This page collects the calculated outward shift of the neighbours and maximum shift of a host atom of 13 point defects in crystals that contain gallium, obtained with PET-OMAD-S in UPET.

```
crystal,crystal structure,defect,mean outward shift of neighbours (Å),max. shift of a host atom (Å)
YScGaN3,P3m1,"N vacancy (next to 3 Sc and 3 Y), cell of 23 atoms",0.04,0.07
Ga3AlAs4,I-42m,"As-on-Al antisite, cell of 40 atoms",0.08,0.08
Ga3Sb2As,I-4m2,"As-on-Sb antisite, cell of 30 atoms",-0.13,0.14
Ga3SbP2,P3m1,"Sb-on-P antisite (site 2 of 2), cell of 24 atoms",0.17,0.18
Al5GaSb2As4,Cm,"Ga-on-Sb antisite (next to 3 Al and 1 Ga), cell of 24 atoms",-0.13,0.20
Ga6SbAs5,R3,"Ga vacancy (site 3 of 4), cell of 23 atoms",-0.16,0.23
AlGa4As5,I-4,"As vacancy (next to 4 Ga), cell of 29 atoms",-0.28,0.28
GaAlAs2,Cm,"Ga vacancy (site 2 of 3), cell of 23 atoms",-0.18,0.28
GaAl3As4,Cm,"Al vacancy (site 3 of 3), cell of 31 atoms",-0.27,0.29
Ga4SbAs2P,P3m1,"Ga vacancy (next to 1 As and 3 Sb), cell of 31 atoms",-0.38,0.43
AlGa2As3,Imm2,"As vacancy (next to 1 Al and 3 Ga), cell of 29 atoms",-0.22,0.49
GaInBiSb,R3m,"In vacancy, cell of 27 atoms",-0.55,0.62
GaInSbP,R3m,"Ga vacancy, cell of 27 atoms",-0.53,2.27
```

Of all entries, the Ga vacancy in GaInSbP has the largest maximum shift of a host atom (2.27 Å) and the N vacancy in YScGaN3 the smallest maximum shift of a host atom (0.07 Å). Maximum shift of a host atom and outward shift of the neighbours mostly run opposite: a larger maximum shift of a host atom usually comes with a smaller outward shift of the neighbours. The Sb-on-P antisite in Ga3SbP2 and the N vacancy in YScGaN3 are an exception. With 0.18 Å against 0.07 Å, the Sb-on-P antisite in Ga3SbP2 has the larger maximum shift of a host atom, yet its outward shift of the neighbours of 0.17 Å is larger than the 0.04 Å of the N vacancy in YScGaN3.